**Table of bulk modulus, mean nearest-neighbour distance and maximum zone-centre phonon frequency without LO shift for crystals that contain phosphorus**

Using MACE with MACE-MPA-0, the bulk modulus, mean nearest-neighbour distance and maximum zone-centre phonon frequency without LO shift were calculated for 18 crystals that contain phosphorus. The table shows the results.

```
crystal            bulk modulus (GPa)  mean nearest-neighbour distance (Å)  max. phonon at Γ, no LO shift (cm⁻¹)
KTiPI (R3m)                      36.3                                 2.80                                285.37
ZnAgP2HO7 (P-1)                  39.6                                 1.56                               2599.11
CaCd2SbP (P3m1)                  42.4                                 2.83                                194.29
Si3GeP4SeO (P1)                  44.8                                 2.10                                807.41
In5Sb3AsP (R3m)                  45.1                                 2.72                                279.79
In8AsP7 (R3)                     54.9                                 2.57                                294.44
Ga4Sb2AsP (Ama2)                 56.3                                 2.46                                341.79
AlIn4SbP4 (I-4)                  67.6                                 2.52                                379.76
GaIn3P4 (P-43m)                  70.4                                 2.49                                320.24
Al2Ga5As5P2 (R3m)                76.0                                 2.44                                358.37
Ga2PN (P-4m2)                    80.0                                 2.13                                355.84
Al4As3P (Pmm2)                   87.6                                 2.43                                390.37
WPO5 (P4/nmm)                   108.2                                 1.63                               1042.53
Al2Ga4PN5 (P3m1)                128.8                                 1.97                                681.71
NbMnP2 (P-3m1)                  147.9                                 2.38                                324.43
Al6PN5 (Cm)                     158.6                                 1.95                                746.36
TaNb3P4 (Imm2)                  194.0                                 2.51                                253.63
TaNbMo2P4 (Amm2)                219.8                                 2.46                                261.98
```

At the top of the range of maximum zone-centre phonon frequency without LO shift is ZnAgP2HO7 with 2599.11 cm⁻¹. At the bottom is CaCd2SbP with 194.29 cm⁻¹. On the whole, the maximum zone-centre phonon frequency without LO shift is lower where the mean nearest-neighbour distance is larger. Compare AlIn4SbP4 with NbMnP2. The mean nearest-neighbour distance of AlIn4SbP4 is larger (2.52 Å against 2.38 Å), while its maximum zone-centre phonon frequency without LO shift is higher (379.76 cm⁻¹ against 324.43 cm⁻¹). The 3 crystals that contain oxygen have a mean maximum zone-centre phonon frequency without LO shift of 1483.02 cm⁻¹. For the others, the mean is 364.56 cm⁻¹.